Calculated mean nearest-neighbour distance, density and band gap of crystals of space group Cmcm that contain fluorine

This entry gives the calculated mean nearest-neighbour distance, density and band gap for 9 crystals of space group Cmcm that contain fluorine, obtained with PBEsol in the unnamed plane-wave code. Calculations with PBEsol tend to underestimate band gaps compared with measurement.

```
crystal   mean nearest-neighbour distance (Å)  density (g/cm³)  band gap (eV)
BaAsF                                   2.576            5.529           0.00
Fe4Se3F5                                2.080            4.896           0.00
Fe4O3F5                                 1.939            4.636           0.00
Fe4S3F5                                 2.058            4.059           0.00
LiCu2F5                                 1.912            3.968           0.00
NaMgF3                                  2.053            3.117           6.71
RbBF4                                   1.645            2.627           7.59
NaBF4                                   1.558            2.498           7.93
LiBF4                                   1.496            2.357           8.52
```

In most pairs of crystals, the one with the higher density also has the larger mean nearest-neighbour distance. Compared with Fe4S3F5, Fe4O3F5 has a higher density (4.636 g/cm³ against 4.059 g/cm³) and still a mean nearest-neighbour distance that is smaller (1.939 Å against 2.058 Å). Of all entries, BaAsF has the highest density (5.529 g/cm³) and LiBF4 the lowest density (2.357 g/cm³).